For 12 crystals that contain scandium we calculated the band gaps with LDA in SIESTA, and the results are in the table below. All geometries were relaxed with PBEsol beforehand. The mean atomic mass is not a calculated result. It follows directly from the formula. Band gaps calculated with LDA are usually smaller than measured ones.

\begin{tabular}{lrr}
\hline
crystal & mean atomic mass (u) & band gap (eV) \\
\hline
YSc4N5 (I4/mmm) & 33.88 & 0.00 \\
ScRu (CsCl type) & 73.01 & 0.00 \\
ScMn2S3 (Immm) & 41.84 & 0.00 \\
ScTi2N (P6\_3/mmc) & 38.67 & 0.00 \\
YScAlN3 (P3m1) & 33.81 & 0.20 \\
Sc3Al2N5 (C2/m) & 25.89 & 0.35 \\
Sc4Al2GaInN8 (P2/m) & 33.15 & 0.73 \\
Sc3In5N8 (Cmm2) & 51.31 & 1.07 \\
Sc3In2N5 (C2/m) & 43.45 & 1.10 \\
ScGaN2 (R-3m) & 35.67 & 1.32 \\
ScGaInN3 (P3m1) & 45.25 & 1.43 \\
ScGa2B3N6 (Cm) & 25.07 & 2.40 \\
\hline
\end{tabular}

The mean band gap is 1.47 eV for the 4 crystals that contain gallium and 0.34 eV for all other crystals in the table. There is no clear pattern linking the band gap to the mean atomic mass in this table.